# Calculated ionisation energy, minimum direct gap and electron affinity for films with (001) faces that contain oxygen

This brief collects calculated values of ionisation energy, minimum direct gap and electron affinity for 10 films with (001) faces that contain oxygen. All calculations were done with LDA in GPAW. These calculations start from structures that had already been relaxed with PBE.

\begin{tabular}{lrrrrr}
\hline
crystal & crystal structure & film & ionisation energy (eV) & minimum direct gap (eV) & electron affinity (eV) \\
\hline
Li2SO4(001) & P2\_1/c & 8.0 Å & 7.3 & 5.713 & 1.585 \\
SiO2(001) & P4\_12\_12 & 10.7 Å & 8.4 & 3.603 & 4.809 \\
YNbO4(001) & P2/c & 8.0 Å & 7.5 & 3.364 & 4.202 \\
ZnWO4(001) & P2/c & 10.0 Å & 8.1 & 3.321 & 4.966 \\
HfO2(001) & rutile & 8.1 Å & 5.6 & 3.174 & 2.449 \\
MgTa2O6(001) & P4\_2/mnm & 18.5 Å & 7.8 & 2.686 & 5.167 \\
MgTi2O5(001) & Cmcm & 15.2 Å & 6.5 & 2.406 & 4.513 \\
MgGeO3(001) & C2/c & 10.3 Å & 7.0 & 2.107 & 4.891 \\
Si2SnO6(001) & C2/c & 5.1 Å & 7.1 & 1.784 & 5.345 \\
GeO2(001) & Pa-3 & 7.1 Å & 8.1 & 1.343 & 6.794 \\
\hline
\end{tabular}

On the whole, the minimum direct gap and the electron affinity move in opposite directions: a larger minimum direct gap mostly goes with a smaller electron affinity. One exception is SiO2(001). Its minimum direct gap of 3.603 eV is larger than the 3.174 eV of HfO2(001), but its electron affinity, 4.809 eV, is larger than that of HfO2(001), 2.449 eV. The minimum direct gap ranges from 1.343 eV for GeO2(001) to 5.713 eV for Li2SO4(001).